Worked example with films that contain manganese and their maximum atomic spin moment and work function

In this example we computed the maximum atomic spin moment and work function of 12 films that contain manganese. Every calculation used PBE and was run in Quantum ESPRESSO.

| crystal | crystal structure | film | max. spin moment of an atom (μB) | work function (eV) |
|---|---|---|---|---|
| MnBi(11-20) | NiAs type | 4.3 Å | 3.584 | 4.151 |
| MnIrSi(010) | Pnma | 3.9 Å | 3.754 | 4.633 |
| MnSb4(110) | – | 8 Å, Sb at the surface | 3.451 | 4.546 |
| MnNi3Pt(100) | – | 8 Å, Mn at the surface | 3.727 | 4.290 |
| KMnP(100) | P4/nmm | 5.7 Å | 2.622 | 2.847 |
| Mn3P2Te(100) | – | 8 Å, Te at the surface | 2.796 | 4.463 |
| MnO(001) | – | 11 Å, Mn at the surface | 4.109 | 3.120 |
| MnTe2(001) | Pa-3 | 10.1 Å | 3.686 | 4.679 |
| MnCoNi2(110) | Pmmm | 6.2 Å | 3.587 | 4.744 |
| MnGeSn(100) | P4/nmm | 8.6 Å | 2.636 | 4.365 |
| CaMnSi(100) | P4/nmm | 5.9 Å | 2.346 | 3.193 |
| MnBeNi4Si2(110) | – | 8 Å, Be at the surface | 3.159 | 5.014 |

We looked for a trend between the maximum atomic spin moment and the work function and did not find one in this table. The largest maximum atomic spin moment in the table belonged to MnO(001), with 4.109 μB, and the smallest to CaMnSi(100), with 2.346 μB.